We report the density and mean nearest-neighbour distance of 16 crystals of space group P4/mmm. The values were obtained from PBEsol calculations in Quantum ESPRESSO. The column for mean atomic mass is derived from the formula, not from the calculations.

| crystal | density (g/cm³) | mean nearest-neighbour distance (Å) | mean atomic mass (u) |
|---|---|---|---|
| Na2HI | 2.667 | 2.9858 | 43 |
| La2ScAlS6 | 4.282 | 2.5182 | 54 |
| Ge2TeS | 5.586 | 2.8297 | 76 |
| Ti3CrN4 | 5.738 | 2.0479 | 31 |
| NaCdO2 | 5.750 | 2.2391 | 42 |
| Sr2ZrRuO6 | 5.979 | 2.1468 | 46 |
| WSO2 | 6.067 | 2.0116 | 62 |
| ZnPbS2 | 6.623 | 2.7539 | 84 |
| Ba2YCu3O8 | 6.661 | 2.0976 | 49 |
| ScPbSe2 | 7.016 | 2.8883 | 103 |
| SnPbSe2 | 7.350 | 3.0112 | 121 |
| La2ZnPd | 7.661 | 3.1493 | 112 |
| Al2Pt | 7.947 | 2.5663 | 83 |
| HgPbF4 | 8.641 | 2.4450 | 81 |
| CoNi6Cu | 9.400 | 2.4415 | 59 |
| FeNi2Pt | 12.799 | 2.5638 | 92 |

La2ZnPd shows the largest mean nearest-neighbour distance, 3.1493 Å. At the other end, WSO2 has the smallest mean nearest-neighbour distance, 2.0116 Å. In most cases, the crystals with the larger mean nearest-neighbour distance also have the higher mean atomic mass. The tendency does not hold for Na2HI and HgPbF4. Although Na2HI has a larger mean nearest-neighbour distance, 2.9858 Å compared with 2.4450 Å, its mean atomic mass of 43 u is lower than the 81 u of HgPbF4. A similar mean nearest-neighbour distance does not guarantee a similar mean atomic mass. Na2HI and SnPbSe2 have a mean nearest-neighbour distance of 2.9858 Å and 3.0112 Å but a mean atomic mass of 43 u and 121 u.